Crystals that contain gallium and their bulk modulus, Poisson's ratio, mean nearest-neighbour distance and minimum optical phonon frequency

Here we collect the bulk modulus, Poisson's ratio, mean nearest-neighbour distance and minimum optical phonon frequency of 21 crystals that contain gallium. The values come from calculations with MACE-MPA-0, run in MACE 0.3.16.

| crystal | bulk modulus (GPa) | Poisson's ratio | mean nearest-neighbour distance (Å) | min. optical phonon at Γ (cm⁻¹) |
|---|---|---|---|---|
| Sc3GaO (Pm-3m) | 105 | 0.2468 | 2.37 | 141.69 |
| La2AlGaO6 (P4/mmm) | 196 | 0.2665 | 2.07 | 62.38 |
| ScGaIn4N6 (C2/m) | 167 | 0.2831 | 2.27 | 28.24 |
| GdGaO3 (R3c) | 121 | 0.2884 | 2.03 | 103.77 |
| Li2Ga2CdSn (R3m) | 35 | 0.2904 | 2.73 | 45.51 |
| AlGa3InSbAs4 (Cm) | 56 | 0.2923 | 2.52 | 48.47 |
| Al3Ga2AsP4 (Imm2) | 89 | 0.2936 | 2.39 | 79.78 |
| Al2Ga2SbAs3 (Pm) | 64 | 0.2953 | 2.50 | 60.17 |
| AlGa2In3Sb6 (Cm) | 45 | 0.2976 | 2.74 | 38.05 |
| Al4GaCuO8 (F-43m) | 195 | 0.3020 | 1.91 | 148.43 |
| BaHfGa2O6 (P4/mmm) | 165 | 0.3026 | 2.08 | -206.64 |
| AlGa3P2N2 (Cmm2) | 89 | 0.3052 | 2.09 | 109.85 |
| AlGa2In3As6 (Cm) | 57 | 0.3127 | 2.55 | 44.21 |
| Ga2InB2P5 (I-4m2) | 87 | 0.3139 | 2.20 | 57.43 |
| AlGaCu2O4 (C2/m) | 148 | 0.3140 | 1.90 | 103.42 |
| LiGaPb2O6 (P-31m) | 130 | 0.3159 | 2.09 | 38.75 |
| GaTlCu2S4 (I-42m) | 62 | 0.3301 | 2.36 | 62.20 |
| GaInCu2O4 (P2/m) | 129 | 0.3401 | 1.92 | 78.86 |
| GaFe2Pt (F-43m) | 192 | 0.3800 | 2.60 | 144.37 |
| GaCd4AgO6 (P2/m) | 94 | 0.3851 | 2.23 | -103.79 |
| GaAuS2 (P3m1) | 59 | 0.4124 | 2.34 | 24.31 |

In this table, the Poisson's ratio of GaAuS2 is the highest, at 0.4124. That of Sc3GaO is the lowest, at 0.2468. The minimum optical phonon frequency and the Poisson's ratio show no clear relation in this table. Compare Sc3GaO and GaFe2Pt. Their minimum optical phonon frequency is almost equal, at 141.69 cm⁻¹ and 144.37 cm⁻¹. Their Poisson's ratio differs, at 0.2468 and 0.3800.

Imaginary phonon frequencies appear in the table with a minus sign. Their presence means this form of the structure is not stable.